**Films that contain selenium, calculated ionisation energy and electron affinity**

Given below: ionisation energy and electron affinity of 9 films that contain selenium. All values were calculated with PBE, using VASP 6.6.1. Structural relaxation was done separately, with PBEsol.

| crystal | crystal structure | film | ionisation energy (eV) | electron affinity (eV) |
|---|---|---|---|---|
| PdSeS(100) | Pca2_1 | 8.5 Å | 5.10 | 5.00 |
| CdSe(110) | – | 8 Å, Se at the surface | 4.96 | 4.92 |
| Sb4Te3Se3(110) | P-1 | 14.0 Å | 4.81 | 4.45 |
| ZnSe2(110) | Pa-3 | 4.4 Å | 5.24 | 4.22 |
| Ga2Se3(010) | Cc | 11.7 Å | 5.36 | 4.05 |
| Ge2SnTe2Se(11-20) | P3m1 | 4.2 Å | 4.46 | 3.92 |
| ZnCdSe2(010) | Cm | 6.2 Å | 5.78 | 3.81 |
| ZnCdTeSe(11-20) | P3m1 | 4.3 Å | 5.72 | 3.31 |
| KTiSe2(11-20) | R3m | 7.5 Å | 2.33 | 2.24 |

There is no clear relation between the electron affinity and the ionisation energy of these crystals. Ionisation energy: maximum 5.78 eV (ZnCdSe2(010)), minimum 2.33 eV (KTiSe2(11-20)).